Calculations with HSE06@PBE, carried out in GPAW, give the minimum direct gap, ionisation energy and electron affinity of the 13 films with (10-10) faces that contain tellurium listed below. Before these calculations, all structures were relaxed with PBEsol.

```
crystal,crystal structure,film,minimum direct gap (eV),ionisation energy (eV),electron affinity (eV)
Cd3TeSe2(10-10),–,"11 Å, Te at the surface",1.464,5.5,4.053
Cd3Te2Se(10-10),–,"12 Å, Se at the surface",1.865,5.9,4.061
Sn3Te2Se(10-10),P-3m1,15.1 Å,0.273,4.3,4.000
MgTe(10-10),wurtzite,15.8 Å,3.249,6.3,3.087
Zn4TeSe3(10-10),–,"14 Å, Te at the surface",1.867,5.4,3.483
Zn3Te2S(10-10),–,"11 Å, S at the surface",2.278,5.9,3.648
Zn2TeS(10-10),–,"7 Å, S at the surface",2.750,6.4,3.653
ZnTe(10-10),P6_422,9.9 Å,1.599,5.2,3.617
HgTe(10-10),P3_121,10.4 Å,0.930,5.1,4.208
CdTe(10-10),wurtzite,11.9 Å,1.952,5.7,3.715
Zn2TeSe(10-10),–,"7 Å, Se at the surface",2.759,6.2,3.490
Zn3Te2Se(10-10),–,"11 Å, Se at the surface",2.421,5.9,3.498
Cd3Te2S(10-10),–,"12 Å, S at the surface",1.778,5.9,4.168
```

At one end of the range lies HgTe(10-10), with an electron affinity of 4.208 eV. At the other lies MgTe(10-10), with 3.087 eV. Where the minimum direct gap is larger, the electron affinity is mostly smaller. Compared with Zn4TeSe3(10-10), Zn2TeS(10-10) has the larger minimum direct gap (2.750 eV against 1.867 eV). Even so, its electron affinity is larger: 3.653 eV against 3.483 eV. Another counterexample is provided by CdTe(10-10) and ZnTe(10-10). With 1.952 eV, CdTe(10-10) has a larger minimum direct gap than ZnTe(10-10), which has 1.599 eV, but the electron affinity of CdTe(10-10), 3.715 eV, is larger than that of ZnTe(10-10), 3.617 eV.